### Calculated density of states near the Fermi level and Fermi velocity of crystals that contain titanium

Listed below are the density of states near the Fermi level and Fermi velocity of 8 crystals that contain titanium, as calculated with MS-PBEl in VASP. Of the listed quantities, only the mean atomic mass is not a calculated result, since the formula fixes it.

```
crystal,DOS within 0.2 eV of the Fermi level (states/eV per atom),mean Fermi velocity (×10⁵ m/s),mean atomic mass (u)
ZrTiN2 (P-6m2),0.284,4.2,41.78
HfTiCN (R3m),0.286,6.9,63.09
ZrTiCN (R3m),0.290,6.9,41.28
Ti2GaC (R-3m),0.324,4.6,44.37
TiMoCN (R3m),0.369,5.5,42.46
TiN (rock salt),0.407,7.3,30.94
TiN (P6_3/mmc),0.490,4.9,30.94
TiW (Cmmm),1.335,4.2,115.85
```

The highest density of states near the Fermi level in the table belongs to TiW, at 1.335 states/eV per atom, and the lowest to ZrTiN2, at 0.284 states/eV per atom. Between density of states near the Fermi level and Fermi velocity there is no evident trend across the listed crystals.